**Crystals that contain sulfur: calculated density, band gap and volume per atom**

The table below lists the density, band gap and volume per atom of 11 crystals that contain sulfur, all calculated with rVV10 in VASP 6.6.1.

```
crystal        structure  density (g/cm³)  band gap (eV)  volume per atom (Å³)
HgSnS2                Pm              6.7           0.00                 23.73
LuSBr               Pmmn              5.7           2.66                 28.03
Zr3Se5S               R3              5.0           0.33                 25.70
CdS          zinc blende              4.6           0.77                 26.29
Nb2S3O                Pm              4.4           0.00                 18.86
Zr3SeS5               R3              4.0           0.71                 23.65
ZnS             wurtzite              4.0           1.81                 20.36
ZrS2           CdI2 type              3.7           0.81                 23.06
MoS3                Cmcm              3.5           0.00                 22.50
H6C14SN2OF2          P-1              1.7           0.22                 10.77
H4CSN2           P-42_1m              1.3           3.47                 12.15
```

As a rule, though not without exceptions, a higher density goes together with a larger volume per atom in this table. Nb2S3O and ZrS2 go against this tendency. Nb2S3O has the higher density (4.4 g/cm³ against 3.7 g/cm³), yet its volume per atom is smaller: 18.86 Å³ against 23.06 Å³. The density of a crystal follows from two numbers, the mean atomic mass and the volume per atom, as their ratio. Taking the mass in u and the volume in Å³, we convert the ratio to g/cm³ by multiplying by 1.6605. The density is highest for HgSnS2, at 6.7 g/cm³, and lowest for H4CSN2, at 1.3 g/cm³.